# Overview of crystals of three elements with calculated transverse speed of sound and shear modulus

The table lists the transverse speed of sound and shear modulus of 12 crystals of three elements, calculated with PBEsol in the unnamed plane-wave code.

| crystal | transverse speed of sound (km/s) | shear modulus (GPa) |
|---|---|---|
| Nb3WO8 (C2/m) | 4.0 | 111.8 |
| CrPdPt3 (Cm) | 2.4 | 102.6 |
| GdScO3 (Pnma) | 3.5 | 84.9 |
| ZrTiRe4 (P6_3mc) | 2.2 | 71.7 |
| Al3Ga2As5 (R3m) | 3.1 | 40.9 |
| Ga2SbAs (P-4m2) | 2.5 | 35.4 |
| La2SbTe3 (P4/nmm) | 2.1 | 32.8 |
| CuAuSn2 (P-6m2) | 1.7 | 30.3 |
| Mg2ZrO4 (I-42d) | 2.8 | 27.2 |
| In5Sb2P3 (I-4m2) | 2.2 | 25.6 |
| InAgSe2 (R-3m) | 1.6 | 19.0 |
| K4PdPt (R-3m) | 1.4 | 6.9 |

In general, the shear modulus rises with the transverse speed of sound, although not in every case. Counter to this tendency, the shear modulus of Mg2ZrO4 (27.2 GPa) is lower than that of ZrTiRe4 (71.7 GPa), even though the transverse speed of sound of Mg2ZrO4 is higher (2.8 km/s vs 2.2 km/s). Another exception involves Al3Ga2As5 and CrPdPt3. The transverse speed of sound of Al3Ga2As5 is higher than that of CrPdPt3, at 3.1 km/s versus 2.4 km/s, but its shear modulus of 40.9 GPa is lower than the 102.6 GPa of CrPdPt3. The 3 crystals that contain oxygen have a mean transverse speed of sound of 3.4 km/s, the others a mean of 2.1 km/s. Nb3WO8 has the highest transverse speed of sound in the table, at 4.0 km/s, and K4PdPt the lowest, at 1.4 km/s.